## Values of net spin moment per atom and band gap across crystals of four elements

Below are calculated net spin moment per atom and band gap for 7 crystals of four elements. The method throughout is HSE06, and the code is VASP. The crystal structures were relaxed beforehand with r2SCAN, not with the method used for these values. Unlike the other columns, the mean atomic mass is simply worked out from the formula.

| crystal | structure | net moment per atom (μB) | band gap (eV) | mean atomic mass (u) |
|---|---|---|---|---|
| HfTaRu2O8 | C2/m | 0.250 | 0.000 | 57.5 |
| TiTaNb2O8 | Pmmm | 0.110 | 0.000 | 45.2 |
| Ti2TaNbO8 | Pmmm | 0.166 | 0.000 | 41.5 |
| FeSbO2F2 | C2/c | 0.000 | 2.255 | 41.3 |
| Zr2HfVO8 | Amm2 | 0.083 | 2.285 | 45.0 |
| Sr2NiMoO6 | I4/m | 0.200 | 3.086 | 42.6 |
| CsRbNi2Cl6 | P-6m2 | 0.400 | 4.081 | 54.8 |

Of all the entries, CsRbNi2Cl6 has the largest net spin moment per atom, at 0.400 μB, and FeSbO2F2 has the smallest, at 0.000 μB. On the whole, the mean atomic mass goes up as the net spin moment per atom goes up. Expect some exceptions. For Ti2TaNbO8 and Zr2HfVO8 the rule breaks down. The net spin moment per atom is 0.166 μB for Ti2TaNbO8 and 0.083 μB for Zr2HfVO8, while the mean atomic mass is 41.5 u for Ti2TaNbO8 and 45.0 u for Zr2HfVO8, so the mean atomic mass of Ti2TaNbO8 is lower.